**The formation energy and density of crystals that contain sulfur**

For this exercise, the formation energy and density of 9 crystals that contain sulfur were calculated with PET-OMAD-S, using UPET, and collected in the table below. Only the mean atomic mass was independent of the calculations, being fixed by the formula of each crystal.

```
crystal     structure  formation energy (eV/atom)  mean atomic mass (u)  density (g/cm³)
TaCuS3           Amm2                       -0.52                    68              6.6
KPt2S3           R-3m                       -0.72                    88              6.4
Sb2AsS2          C2/m                       -0.19                    77              5.4
Cd4TeS3            Cm                       -0.54                    84              5.2
ZnIn2S4        spinel                       -0.66                    60              4.7
AlGaHgS4          I-4                       -0.72                    61              4.6
Mg2PbSe2S      Cmc2_1                       -0.94                    74              4.4
RbInS2          I-42d                       -0.92                    66              3.7
Mg2Zn2TeS3       P3m1                       -0.90                    50              3.6
```

The formation energy was highest for Sb2AsS2 and lowest for Mg2PbSe2S, with values of -0.19 eV/atom and -0.94 eV/atom. Crystals with a higher density mostly had a higher formation energy as well, though the tendency was not strict. Comparing KPt2S3 with Cd4TeS3 gave a counterexample. The density of KPt2S3, 6.4 g/cm³, was higher than that of Cd4TeS3, 5.2 g/cm³, whereas its formation energy, -0.72 eV/atom, was lower than the -0.54 eV/atom found for Cd4TeS3.

Whether all of these crystals can actually be made was not settled by the calculations, and some of them exist only on paper.